In the table, 6 sheets that contain bromine are listed together with their minimum direct gap and energy above the bulk, obtained from rVV10 calculations performed in VASP.

\begin{tabular}{lrrr}
\hline
crystal & form & minimum direct gap (eV) & energy above the bulk (J/m²) \\
\hline
InBiI2Br4 & 2 layers & 2.09 & 0.246 \\
TiPBr & 2 layers & 0.93 & 0.432 \\
GeSnI2Br2 & 3 layers & 1.74 & 0.267 \\
NbBr2O & single layer & 1.01 & 0.294 \\
PbBr2 & 3 layers & 2.40 & 0.241 \\
Ge2BrN & 2 layers & 1.17 & 0.345 \\
\hline
\end{tabular}

The lowest energy above the bulk was calculated for PbBr2, 0.241 J/m², whereas TiPBr reaches the highest energy above the bulk in the set, 0.432 J/m². In general, the minimum direct gap is smaller where the energy above the bulk is higher. This does not hold for Ge2BrN compared with NbBr2O. With a higher energy above the bulk, 0.345 J/m² versus 0.294 J/m², Ge2BrN nonetheless has a larger minimum direct gap, 1.17 eV versus 1.01 eV.